Survey of transverse speed of sound and static permittivity in crystals that contain silicon

This table collects the transverse speed of sound and static permittivity of 12 crystals that contain silicon. The values come from PBEsol calculations carried out in VASP 6.6.1.

| crystal | transverse speed of sound (km/s) | static relative permittivity |
|---|---|---|
| HfSi2GeO8 (C2/m) | 4.747 | 17.98 |
| SnSiO4 (Pnc2) | 3.887 | 16.38 |
| HfSi2GeO8 (C222) | 3.532 | 14.34 |
| ZnCdSiGeO6 (R3) | 3.093 | 14.25 |
| SiSn2C3 (Cmc2_1) | 4.337 | 12.83 |
| MgSiAs2 (Pna2_1) | 2.725 | 12.38 |
| In2SiGeO7 (Cm) | 3.116 | 10.89 |
| GeSiC2 (P3m1) | 5.998 | 10.79 |
| SiO2 (rutile) | 7.073 | 10.59 |
| SiBPN4 (R3) | 5.883 | 6.70 |
| Si2GeSnO8 (P1) | 2.499 | 5.23 |
| SnSiO4 (I-4) | 1.973 | 5.03 |

SiO2 shows the highest transverse speed of sound of the set, 7.073 km/s, and SnSiO4 (I-4) the lowest, 1.973 km/s. The static permittivity and the transverse speed of sound show no evident connection here. In2SiGeO7 and GeSiC2 have nearly the same static permittivity, 10.89 and 10.79, but clearly different transverse speeds of sound, 3.116 km/s and 5.998 km/s.